### Table of maximum atomic spin moments: crystals that contain oxygen

We calculated the maximum atomic spin moments of 20 crystals that contain oxygen with r2SCAN, using GPAW. The results are collected in the table. Mind that the mean atomic mass is not calculated here. It is fixed by the chemical formula.

| crystal | max. spin moment of an atom (μB) | mean atomic mass (u) |
|---|---|---|
| MnAl2O4 (spinel) | 4.352 | 24.70 |
| YFeO3 (P6_3/mmc) | 4.076 | 38.55 |
| AlFeBi2O6 (R3) | 4.069 | 59.68 |
| MnFe2O4 (spinel) | 4.062 | 32.95 |
| CaFeBrO2 (C2/m) | 4.047 | 41.56 |
| FeRuSb2O6 (Cm) | 4.016 | 49.64 |
| TiFePbBiO6 (Imm2) | 3.983 | 61.59 |
| Sr2TaFeO6 (P4/mmm) | 3.966 | 50.80 |
| Sr4Fe4O11 (Cmmm) | 3.815 | 39.47 |
| Mg2Mn3O8 (C2/m) | 2.850 | 26.26 |
| MnO2 (P4_2nm) | 2.676 | 28.98 |
| Nb3VO8 (Cmmm) | 2.130 | 38.14 |
| Ta2NiO6 (Cmmm) | 1.696 | 57.40 |
| Ni4WMo3O16 (C2) | 1.672 | 40.10 |
| TiV3O8 (P2/m) | 1.279 | 27.39 |
| AlRuBi2O6 (R-3) | 0.750 | 64.20 |
| CuWO4 (P-1) | 0.696 | 51.90 |
| CuH4Cl2O2 (C2/m) | 0.682 | 18.94 |
| Y2TiAlO6 (P4/mmm) | 0.521 | 34.87 |
| HfTi2TaO8 (Pmmm) | 0.439 | 48.60 |

The maximum atomic spin moment ranges from 0.439 μB for HfTi2TaO8 to 4.352 μB for MnAl2O4. In this table, the maximum atomic spin moment and the mean atomic mass show no clear relation.